Calculated elastic constant C44, elastic constant C33 and lattice parameter c of 6 crystals of space group P6/mmm (CHGNet 0.3.0, the chgnet package).

| crystal | C44 (GPa) | C33 (GPa) | c (Å) |
|---|---|---|---|
| NbB2 | 70 | 290 | 3.40 |
| CaZn5 | 16 | 105 | 4.23 |
| CaPd5 | 27 | 170 | 4.48 |
| CaNi5 | 59 | 256 | 3.94 |
| Zr | 4 | 121 | 3.06 |
| CaCu5 | 31 | 140 | 4.03 |

Elastic constant C44 and elastic constant C33 tend to rise together. The trend does not hold for CaZn5 and Zr. CaZn5 has the higher elastic constant C44, 16 GPa against 4 GPa, but its elastic constant C33 is lower, 105 GPa against 121 GPa. The elastic constant C33 ranges from 105 GPa for CaZn5 to 290 GPa for NbB2.